**Table of density, formation energy and mean nearest-neighbour distance for crystals that contain lead**

Values of density, formation energy and mean nearest-neighbour distance for 9 crystals that contain lead follow. They were calculated with MACE-MPA-0 in MACE 0.3.16.

```
crystal                    density (g/cm³)  formation energy (eV/atom)  mean nearest-neighbour distance (Å)
ZnPb3 (P6_3/mmc)                     9.990                       0.123                                 3.37
Ca2MgGe2Pb (I-4)                     4.454                      -0.287                                 2.99
Hg6PbSe7 (R3m)                       7.189                      -0.236                                 2.74
LaNbPb2S3O3 (Pmm2)                   5.351                      -1.628                                 2.33
InPbO3 (cubic perovskite)            8.252                      -1.075                                 2.28
SrHfRuPbO6 (Pmmm)                    8.242                      -2.294                                 2.19
Au2SnPbO4 (P-3m1)                    9.488                      -0.840                                 2.11
BaLaPbPO6 (F-43m)                    7.241                      -2.462                                 2.05
GePb2O6 (C2)                         7.790                      -1.177                                 1.95
```

Formation energy and mean nearest-neighbour distance tend to rise together. Au2SnPbO4 is an exception: its formation energy is higher than that of LaNbPb2S3O3 (-0.840 eV/atom against -1.628 eV/atom), yet its mean nearest-neighbour distance is smaller (2.11 Å against 2.33 Å). The mean nearest-neighbour distance is largest for ZnPb3 (3.37 Å) and smallest for GePb2O6 (1.95 Å).